# Maximum atomic spin moments of crystals of space group R-3m

The maximum atomic spin moments given here for 8 crystals of space group R-3m come from LDA calculations in Quantum ESPRESSO 7.5. Geometries come from a prior relaxation with PBEsol. Unlike the other columns, the mean atomic mass comes from the formula alone.

```
crystal  max. spin moment of an atom (μB)  mean atomic mass (u)
Fe7O8                               3.349                 34.59
FeNi                                2.401                 57.27
MnCo3                               2.408                 57.93
MnFe3                               2.031                 55.62
Fe2NiPt                             2.668                 91.37
FeNi2Pt                             2.619                 92.08
CoCu                                1.565                 61.24
LiCrO2                              2.384                 22.73
```

Knowing the maximum atomic spin moment says little here about the mean atomic mass.